### Crystals of space group P3m1 compared by effective hole mass and minimum direct gap

For 10 crystals of space group P3m1, effective hole mass and minimum direct gap were computed using LDA in FLEUR, and the results are collected below. Relaxation of the structures was done separately, with PBE, before the runs listed here. No calculation lies behind the mean atomic mass. It is fixed by the composition in the formula.

\begin{tabular}{lrrr}
\hline
crystal & hole mass (mₑ) & mean atomic mass (u) & minimum direct gap (eV) \\
\hline
HgPbS2 & 0.7 & 118 & 0.6 \\
Mg3Te2Se & 0.4 & 68 & 1.6 \\
MgZnSe2 & 0.3 & 62 & 1.3 \\
HfSiC2 & 0.8 & 58 & 0.9 \\
Li3LaSbP & 0.3 & 52 & 0.9 \\
Mg2PI & 0.4 & 52 & 1.9 \\
LiYSeO & 0.6 & 48 & 1.6 \\
Li3LaAsP & 0.5 & 44 & 0.8 \\
InBN2 & 0.4 & 38 & 0.8 \\
LiYSO & 0.8 & 36 & 2.3 \\
\hline
\end{tabular}

For these entries, mean atomic mass and effective hole mass appear unrelated. Averaged over the 3 crystals that contain magnesium, the effective hole mass is 0.4 mₑ, against 0.6 mₑ for the rest.